Crystals with the rock-salt structure: density and lattice parameter a from calculations

What you see in the table are the density and lattice parameter a of 16 crystals with the rock-salt structure, calculated with HF using VASP. The mean atomic mass is not a calculated result. It follows directly from the formula.

| crystal | density (g/cm³) | a (Å) | mean atomic mass (u) |
|---|---|---|---|
| KBr | 2.44 | 6.87 | 59.5 |
| BaS | 3.86 | 6.63 | 84.7 |
| KCl | 1.77 | 6.54 | 37.3 |
| PbSe | 7.34 | 6.37 | 143.1 |
| InTe | 6.63 | 6.24 | 121.2 |
| PbS | 6.79 | 6.16 | 119.6 |
| CdSe | 6.39 | 5.84 | 95.7 |
| NaCl | 2.02 | 5.77 | 29.2 |
| CdS | 5.45 | 5.60 | 72.2 |
| InPd | 8.69 | 5.53 | 110.6 |
| LiCl | 1.95 | 5.25 | 21.2 |
| SrO | 4.84 | 5.22 | 51.8 |
| CaO | 3.24 | 4.86 | 28.0 |
| CdO | 7.97 | 4.75 | 64.2 |
| HfC | 12.20 | 4.70 | 95.3 |
| MnO | 5.10 | 4.52 | 35.5 |

As a rough pattern, crystals with a higher density also tend to have a higher mean atomic mass, though not every pair follows it. Not every pair fits. For CdO the density is 7.97 g/cm³ and for CdSe it is 6.39 g/cm³, so CdO is ahead there. Its mean atomic mass, however, is lower: 64.2 u for CdO, 95.7 u for CdSe. Compare the volumes per atom: 24.87 Å³ for CdSe and 13.37 Å³ for CdO. The extra room in CdSe more than makes up for its heavier atoms, and because density is mean atomic mass over volume per atom, that explains why CdSe is less dense.